## Calculated longitudinal speed of sound and maximum zone-centre phonon frequency without LO shift of crystals of three elements

Listed below are 15 crystals of three elements together with their longitudinal speed of sound and maximum zone-centre phonon frequency without LO shift, as calculated with PET-OMAD-S in UPET 0.3.1. Unlike the other columns, the mean atomic mass is not calculated but read off from the formula.

| crystal | structure | mean atomic mass (u) | longitudinal speed of sound (km/s) | max. phonon at Γ, no LO shift (cm⁻¹) |
|---|---|---|---|---|
| Hf4SiC | Imma | 125.68 | 3.6 | 563 |
| Zr3Hf3N4 | C2/m | 86.52 | 5.6 | 535 |
| PtSnO4 | P2/m | 62.96 | 5.9 | 740 |
| WSiN2 | P3m1 | 59.98 | 6.9 | 992 |
| Sr2NCl | R-3m | 56.17 | 4.7 | 372 |
| Ta2WMo2 | Fmmm | 147.53 | 4.6 | 224 |
| MgNiBi | half-Heusler | 97.33 | 3.9 | 230 |
| VMo4Si10 | I4/mmm | 47.71 | 8.2 | 419 |
| Mg2FeH6 | Fm-3m | 12.28 | 7.5 | 1954 |
| AlPt5P | P4/mmm | 147.62 | 4.5 | 358 |
| Sc2GaCu | P4/mmm | 55.80 | 5.1 | 260 |
| LuRh3B | Pm-3m | 98.90 | 4.9 | 518 |
| Ga2InP3 | Imm2 | 57.86 | 5.3 | 364 |
| WSiC2 | Cm | 58.99 | 6.3 | 813 |
| HfSi2Ge3 | Cm | 75.42 | 4.1 | 423 |

The longitudinal speed of sound is highest for VMo4Si10 (8.2 km/s) and lowest for Hf4SiC (3.6 km/s). On the whole, the longitudinal speed of sound is lower in crystals whose mean atomic mass is higher, although not in every case. Compare Zr3Hf3N4 with Sr2NCl. Although Zr3Hf3N4 has the higher mean atomic mass (86.52 u versus 56.17 u), its longitudinal speed of sound of 5.6 km/s is higher than that of Sr2NCl, which is 4.7 km/s.